Table of minimum direct gap and effective hole mass for crystals of three elements

The table lists the calculated minimum direct gap and effective hole mass of 17 crystals of three elements, obtained with r2SCAN in VASP.

\begin{tabular}{lrrr}
\hline
crystal & structure & minimum direct gap (eV) & hole mass (mₑ) \\
\hline
Al5GaN6 & P31m & 4.43 & 0.71 \\
Zn2CdS3 & I-4m2 & 2.13 & 0.40 \\
ThPtSn & half-Heusler & 0.88 & 0.17 \\
MgCd2Te3 & I-4m2 & 1.70 & 0.29 \\
NaTaO2 & P6\_3/mmc & 1.92 & 0.66 \\
LiAuCl2 & R-3m & 1.94 & 0.95 \\
GaIn5P6 & P-4m2 & 1.11 & 0.18 \\
CsCaH3 & cubic perovskite & 3.63 & 0.93 \\
SrBrCl & Cmmm & 5.49 & 2.70 \\
La2SeO2 & P-3m1 & 2.91 & 1.00 \\
CaAg2O2 & I4\_1/amd & 1.65 & 0.53 \\
Zn5TeSe4 & I-4m2 & 1.58 & 0.30 \\
TiSi3O8 & P2/m & 1.59 & 1.55 \\
Cd3HgS4 & P3m1 & 0.94 & 0.30 \\
Ti3GeO8 & Pmmm & 1.85 & 1.93 \\
ZnSnP2 & I-42d & 1.27 & 0.18 \\
MgCd7Se8 & P3m1 & 1.22 & 0.34 \\
\hline
\end{tabular}

Among these crystals the minimum direct gap is largest for SrBrCl (5.49 eV) and smallest for ThPtSn (0.88 eV). The effective hole mass broadly follows the minimum direct gap: crystals whose minimum direct gap is larger mostly have a larger effective hole mass.

The tendency does not hold for Zn2CdS3 and TiSi3O8: the minimum direct gap of Zn2CdS3 is larger (2.13 eV against 1.59 eV), while its effective hole mass is smaller (0.40 mₑ against 1.55 mₑ). The minimum direct gap of Zn5TeSe4 (1.58 eV) is close to that of TiSi3O8 (1.59 eV), while the effective hole mass is 0.30 mₑ and 1.55 mₑ respectively.